Calculated work function and mean nearest-neighbour distance for 14 single layers (PBEsol, Quantum ESPRESSO).

| crystal | work function (eV) | mean nearest-neighbour distance (Å) |
|---|---|---|
| IrO2 | 6.307 | 2.01 |
| In2Hg2O5 | 7.367 | 2.26 |
| HfMoS4 | 6.185 | 2.43 |
| NbWSe2S2 | 5.658 | 2.45 |
| VSe2 | 5.027 | 2.46 |
| Mo3Se4 | 4.767 | 2.52 |
| GeSe2 | 5.543 | 2.55 |
| HfTaTe2S2 | 4.662 | 2.59 |
| TaSn2Se6 | 5.362 | 2.62 |
| ZrPbPBr | 4.240 | 2.65 |
| ReMoTe4 | 4.405 | 2.69 |
| Cr3Te4 | 4.925 | 2.71 |
| WMo3Te8 | 4.490 | 2.73 |
| SnTeSe | 5.124 | 2.85 |

Where the mean nearest-neighbour distance is larger, the work function tends to be smaller. SnTeSe goes against this: its mean nearest-neighbour distance is larger than that of HfTaTe2S2 (2.85 Å against 2.59 Å), yet its work function of 5.124 eV is larger than the 4.662 eV of HfTaTe2S2. Averaged over the 5 crystals that contain tellurium, the work function is 4.721 eV. The remaining crystals average 5.606 eV.